Using UPET 0.3.1 at the PET-OMat-S level, I obtained the defect formation energy and outward shift of the neighbours of 11 gold vacancies, as listed below.

| crystal | crystal structure | defect | defect formation energy (eV) | mean outward shift of neighbours (Å) |
|---|---|---|---|---|
| Mg6AgAu | P4/mmm | Au vacancy, cell of 31 atoms | 2.177 | 0.06 |
| K3AuGe4 | Pmmn | Au vacancy, cell of 31 atoms | 1.158 | −0.04 |
| Cu2AuSn3 | P6_3/mmc | Au vacancy, cell of 35 atoms | 1.145 | −0.07 |
| Au2Pd | I4/mmm | Au vacancy, cell of 26 atoms | 0.999 | −0.04 |
| MnAlAu2 | Heusler | Au vacancy, cell of 31 atoms | 0.893 | −0.04 |
| InAgAu3 | P3m1 | Au vacancy (next to 2 Ag, 6 Au and 3 In), cell of 29 atoms | 0.640 | −0.16 |
| BaAu5 | P6/mmm | Au vacancy (6-fold site), cell of 35 atoms | 0.640 | −0.06 |
| Au2Bi | cubic Laves | Au vacancy, cell of 23 atoms | 0.570 | −0.09 |
| AuSn | NiAs type | Au vacancy, cell of 31 atoms | 0.363 | −0.11 |
| Au5Sb | R32 | Au vacancy (next to 10 Au and 2 Sb), cell of 23 atoms | 0.225 | −0.06 |
| CoAuSi2 | Pmn2_1 | Au vacancy, cell of 31 atoms | 0.128 | −0.19 |

Among these crystals, the outward shift of the neighbours of the Au vacancy in Mg6AgAu is largest, at 0.06 Å, while that of the Au vacancy in CoAuSi2 is smallest, at −0.19 Å. Crystals with a larger outward shift of the neighbours mostly have a higher defect formation energy as well. Not every pair follows this. For the Au vacancy in Au5Sb the outward shift of the neighbours is −0.06 Å and for the Au vacancy in InAgAu3 it is −0.16 Å, so the Au vacancy in Au5Sb has the larger outward shift of the neighbours, yet the defect formation energy of the Au vacancy in Au5Sb, 0.225 eV, is lower than that of the Au vacancy in InAgAu3, 0.640 eV.

The defects are neutral, and their energies are for atoms exchanged with the pure elements.